The substitution energy, distance to the site's neighbours and change in volume per atom of selected indium-doped crystals that contain germanium, as calculated

Each row of the table corresponds to one of 13 indium-doped crystals that contain germanium and gives its substitution energy, distance to the site's neighbours and change in volume per atom. The values were calculated with PBEsol using VASP 6.6.1.

```
crystal     crystal structure                      defect  substitution energy (eV)  mean distance to neighbours (Å)  change in volume (%)
SiGeO4                 C222_1  In-doped, cell of 24 atoms                       3.5                           2.0217                  5.40
Si3Ge2SnN8                 C2  In-doped, cell of 28 atoms                       4.7                           2.0844                  4.55
TiGeO4                   Cmmm  In-doped, cell of 24 atoms                       2.4                           2.1130                  4.46
GeO2                   P3_121  In-doped, cell of 27 atoms                       3.5                           2.0352                  3.32
CoGe                    P2_13  In-doped, cell of 32 atoms                       1.2                           2.7022                  1.75
V3Ge                    Pm-3n  In-doped, cell of 32 atoms                       2.1                           2.7331                  1.68
SiGeSn2O8                Cmmm  In-doped, cell of 24 atoms                       2.1                           2.1086                  1.47
GeSn3O8                  Immm  In-doped, cell of 24 atoms                       2.3                           2.1272                  1.46
Si3Ge                  Pmc2_1  In-doped, cell of 32 atoms                       1.1                           2.5360                  1.31
Nb3Ge                   Pm-3n  In-doped, cell of 32 atoms                       1.3                           2.9354                  1.23
Mg2Ge            antifluorite  In-doped, cell of 48 atoms                       1.1                           2.8145                  1.20
ZnCdGe2P4                 I-4  In-doped, cell of 32 atoms                       0.6                           2.5419                  1.08
Si4Ge3Sn                 P3m1  In-doped, cell of 32 atoms                       0.3                           2.5230                 -0.24
```

In general, the change in volume per atom follows the substitution energy: where the substitution energy is higher, the change in volume per atom is usually larger too. An example that runs the other way is In-doped GeSn3O8, whose substitution energy of 2.3 eV is higher than the 1.2 eV of In-doped CoGe, while its change in volume per atom, 1.46 %, is smaller than the 1.75 % found for In-doped CoGe. For the 5 crystals that contain oxygen, the mean substitution energy comes to 2.8 eV, against 1.6 eV for the other entries. Every defect is treated as neutral, and its energy is given for the exchange of atoms with the pure elements.